We report the surface energy and mean nearest-neighbour distance of 11 films that contain sulfur. All values were computed with PET-MAD-S 1.6 in UPET.

```
crystal          crystal structure    film  surface energy (J/m²)  mean nearest-neighbour distance (Å)
GaW4S8(001)                  F-43m  14.7 Å                  0.539                                2.320
In2TeS(100)                 Pmn2_1   8.5 Å                  0.429                                2.576
Pb4SeS3(11-20)                R-3m   8.4 Å                  0.281                                2.750
CdS(10-10)                  P6_3mc  10.9 Å                  0.503                                2.470
Zn2SeS(010)                 Pmc2_1   6.8 Å                  0.402                                2.340
Mg3Zn3Se5S(010)                 Cm  18.5 Å                  0.466                                2.437
Zn2TeS(11-20)                 P3m1   6.1 Å                  0.303                                2.360
ZnGa2S4(101)                 I-42m   9.3 Å                  0.629                                2.221
PbS(001)                 rock salt   5.9 Å                  0.134                                2.663
Lu4S5O(100)                     C2  14.7 Å                  0.736                                2.406
KSbS2(001)                    C2/c  11.9 Å                  0.169                                2.605
```

The mean nearest-neighbour distance reaches its maximum of 2.750 Å for Pb4SeS3(11-20). Its minimum, 2.221 Å, belongs to ZnGa2S4(101). In most cases, the crystals with a larger mean nearest-neighbour distance have a lower surface energy. CdS(10-10) and Zn2SeS(010) run against this trend. CdS(10-10) has the larger mean nearest-neighbour distance (2.470 Å against 2.340 Å). Yet its surface energy is higher (0.503 J/m² against 0.402 J/m²).